**Calculated lattice parameter a and formation energy of crystals of space group P3m1 that contain carbon**

Listed here are 6 crystals of space group P3m1 that contain carbon with their lattice parameter a and formation energy. The values come from calculations with r2SCAN, run in GPAW 26.7.0.

| crystal | a (Å) | formation energy (eV/atom) |
|---|---|---|
| MgAl2GeC | 3.76 | 0.0955 |
| Si3C | 3.41 | 0.2965 |
| Nb3Al2W3C4 | 3.07 | −0.2949 |
| ZrNb5CN5 | 3.02 | −1.2677 |
| ZrTa5CN5 | 3.00 | −1.2047 |
| ZrV5CN5 | 2.85 | −1.0608 |

In this set the lattice parameter a is largest for MgAl2GeC (3.76 Å) and smallest for ZrV5CN5 (2.85 Å). A larger lattice parameter a goes, on the whole, with a higher formation energy.

Compared with ZrV5CN5, ZrNb5CN5 has a larger lattice parameter a, 3.02 Å against 2.85 Å. Even so, its formation energy of −1.2677 eV/atom is lower than that of ZrV5CN5, −1.0608 eV/atom. The 3 crystals that contain zirconium have a mean lattice parameter a of 2.96 Å. The others average 3.41 Å.